### Crystals that contain copper and their mean nearest-neighbour distance and density

The table below lists mean nearest-neighbour distance and density for 9 crystals that contain copper, all calculated at the MACE-MPA-0 level with MACE.

| crystal | mean nearest-neighbour distance (Å) | density (g/cm³) |
|---|---|---|
| RbTiCuP2 (P-4m2) | 2.583 | 3.32 |
| Al5Cu (P-3m1) | 2.711 | 3.53 |
| Ca8ZnCuO10 (R-3m) | 2.348 | 3.81 |
| Cu3AsSe2S2 (Cmm2) | 2.324 | 4.96 |
| Li4Cu2GeSb (P-4m2) | 2.632 | 4.97 |
| CuCrO2 (R-3m) | 1.901 | 5.29 |
| Sr2Cu3O5 (Cmmm) | 2.068 | 5.45 |
| Cu3Sn (Fm-3m) | 2.662 | 8.84 |
| CuPt7 (Fm-3m) | 2.781 | 19.51 |

In this table, density and mean nearest-neighbour distance show no clear relation to each other. Among these crystals, CuPt7 has the largest mean nearest-neighbour distance (2.781 Å) and CuCrO2 the smallest (1.901 Å).